Calculations with r2SCANh in VASP provided the minimum direct gaps of 17 crystals of two elements, which are presented in the following table. Structural relaxation was carried out beforehand with a different method, PBEsol. Unlike the other columns, the mean atomic mass is not a result of the calculations but is obtained from the formula of each crystal.

| crystal | minimum direct gap (eV) | mean atomic mass (u) |
|---|---|---|
| ZnSe (zinc blende) | 2.580 | 72 |
| Li2Te (antifluorite) | 4.371 | 47 |
| Cu2O (Pn-3m) | 1.684 | 48 |
| Li3As (Fm-3m) | 3.535 | 24 |
| CdS (rock salt) | 3.146 | 72 |
| CdSe (zinc blende) | 1.642 | 96 |
| AlN (WC type) | 2.921 | 20 |
| Y2O3 (P-3m1) | 6.135 | 45 |
| Rb2Te (antifluorite) | 3.081 | 100 |
| RbI (CsCl type) | 5.123 | 106 |
| TiO2 (rutile) | 3.102 | 27 |
| MgS (rock salt) | 5.318 | 28 |
| Li3Sb (Fm-3m) | 3.549 | 36 |
| TiO2 (P6_422) | 4.811 | 27 |
| TiO2 (I4_1/amd) | 3.687 | 27 |
| SrS (rock salt) | 3.936 | 60 |
| Li3Bi (Fm-3m) | 1.988 | 57 |

The minimum direct gap ranges from 1.642 eV for CdSe to 6.135 eV for Y2O3. For the crystals listed, minimum direct gap and mean atomic mass appear to be unrelated, at least in any clear way. With minimum direct gap values of 3.146 eV and 3.102 eV, CdS and TiO2 (rutile) are almost indistinguishable in this respect, whereas their mean atomic mass values, 72 u and 27 u, are clearly distinct. No steady trend in minimum direct gap is seen when one element is exchanged for the one below it in its group: Li3As 3.535 eV, Li3Sb 3.549 eV, Li3Bi 1.988 eV.